# Point defects in crystals that contain phosphorus: calculated maximum atomic spin moment, maximum shift of a host atom, outward shift of the neighbours and defect formation energy

The following table contains calculated values of the maximum atomic spin moment, maximum shift of a host atom, outward shift of the neighbours and defect formation energy for 7 point defects in crystals that contain phosphorus. The calculations were performed in the unnamed plane-wave code with r2SCAN.

| crystal | crystal structure | defect | max. spin moment of an atom (μB) | max. shift of a host atom (Å) | mean outward shift of neighbours (Å) | defect formation energy (eV) |
|---|---|---|---|---|---|---|
| In6As5P | P3m1 | As vacancy (site 2 of 5), cell of 35 atoms | 0.063 | 0.3 | −0.30 | 2.950 |
| Ga2InP3 | P6_3mc | In vacancy, cell of 35 atoms | 0.380 | 0.4 | −0.25 | 3.898 |
| HgP4 | P2_1/c | P-on-Hg antisite, cell of 40 atoms | 0.202 | 0.7 | −0.09 | 1.828 |
| Li6PBrO5 | F-43m | Br vacancy, cell of 51 atoms | 0.012 | 0.0 | −0.01 | 4.690 |
| GaAlP2 | R3m | Al-on-P antisite (next to 3 Ga and 1 P), cell of 28 atoms | 0.139 | 0.2 | 0.14 | 2.167 |
| Al5As2P3 | I-4m2 | Al-on-P antisite (site 1 of 2), cell of 50 atoms | 0.251 | 0.2 | 0.17 | 4.585 |
| LiNiP2O7 | C2 | O vacancy (site 2 of 4), cell of 32 atoms | 1.681 | 1.2 | 1.13 | 0.702 |

A tendency is apparent: where the maximum shift of a host atom is larger, the defect formation energy is usually lower. This does not hold for the In vacancy in Ga2InP3 and the Al-on-P antisite in GaAlP2. The maximum shift of a host atom is 0.4 Å for the In vacancy in Ga2InP3 and 0.2 Å for the Al-on-P antisite in GaAlP2, whereas the defect formation energy is 3.898 eV for the In vacancy in Ga2InP3 and 2.167 eV for the Al-on-P antisite in GaAlP2, so that the defect formation energy of the In vacancy in Ga2InP3 is higher. The highest defect formation energy in the table belongs to the Br vacancy in Li6PBrO5 (4.690 eV). The lowest belongs to the O vacancy in LiNiP2O7 (0.702 eV). The defects are treated as neutral, and the energies are referenced to the pure elements as the source and sink of atoms.